The table lists the maximum gap near the Fermi level and maximum atomic spin moment of 12 point defects in crystals that contain oxygen. All values were calculated with LAK in VASP. Before these calculations, the geometries were relaxed with PBE.

```json
[
  {"crystal": "NaAlO2", "crystal structure": "R-3m", "defect": "Na vacancy, +1.2% biaxial strain in the (0001) plane, cell of 27 atoms", "max. gap near the Fermi level (eV)": 5.389, "max. spin moment of an atom (μB)": 0.101},
  {"crystal": "ZrHfSi2O8", "crystal structure": "I-4", "defect": "Ga-doped, cell of 24 atoms", "max. gap near the Fermi level (eV)": 4.844, "max. spin moment of an atom (μB)": 0.111},
  {"crystal": "BaSrTi2O6", "crystal structure": "P4mm", "defect": "Ba vacancy, cell of 39 atoms", "max. gap near the Fermi level (eV)": 2.304, "max. spin moment of an atom (μB)": 0.122},
  {"crystal": "Mg2GeSnO6", "crystal structure": "R3", "defect": "In-doped, cell of 40 atoms", "max. gap near the Fermi level (eV)": 3.189, "max. spin moment of an atom (μB)": 0.160},
  {"crystal": "Sr2TaAlO6", "crystal structure": "Fm-3m", "defect": "Al-on-Ta antisite, cell of 40 atoms", "max. gap near the Fermi level (eV)": 4.086, "max. spin moment of an atom (μB)": 0.209},
  {"crystal": "SiO2", "crystal structure": "C2", "defect": "H-doped, cell of 24 atoms", "max. gap near the Fermi level (eV)": 3.719, "max. spin moment of an atom (μB)": 0.215},
  {"crystal": "MgZnO2", "crystal structure": "R3m", "defect": "25% Li, +0.8% biaxial strain in the (0001) plane", "max. gap near the Fermi level (eV)": 2.413, "max. spin moment of an atom (μB)": 0.275},
  {"crystal": "CeO2", "crystal structure": "fluorite", "defect": "Ce vacancy, cell of 23 atoms", "max. gap near the Fermi level (eV)": 1.499, "max. spin moment of an atom (μB)": 0.427},
  {"crystal": "AlInCdO4", "crystal structure": "R3m", "defect": "Cd vacancy, cell of 27 atoms", "max. gap near the Fermi level (eV)": 1.521, "max. spin moment of an atom (μB)": 0.432},
  {"crystal": "Cs2SrV4O12", "crystal structure": "P4/mmm", "defect": "8.33% F", "max. gap near the Fermi level (eV)": 2.253, "max. spin moment of an atom (μB)": 0.440},
  {"crystal": "Lu2TaNbO8", "crystal structure": "P2", "defect": "Ta-on-Lu antisite (site 1 of 2), cell of 24 atoms", "max. gap near the Fermi level (eV)": 3.422, "max. spin moment of an atom (μB)": 0.572},
  {"crystal": "BaZrO3", "crystal structure": "cubic perovskite", "defect": "V-doped, cell of 40 atoms", "max. gap near the Fermi level (eV)": 1.780, "max. spin moment of an atom (μB)": 1.029}
]
```

In most cases, where the maximum atomic spin moment is larger, the maximum gap near the Fermi level is smaller. The trend fails for H-doped SiO2 against the Ba vacancy in BaSrTi2O6. Maximum atomic spin moment: 0.215 μB and 0.122 μB. Maximum gap near the Fermi level: 3.719 eV and 2.304 eV. The maximum gap near the Fermi level of H-doped SiO2 is larger despite the larger maximum atomic spin moment. Top of the range in maximum atomic spin moment: V-doped BaZrO3, 1.029 μB. Bottom: the Na vacancy in NaAlO2, 0.101 μB.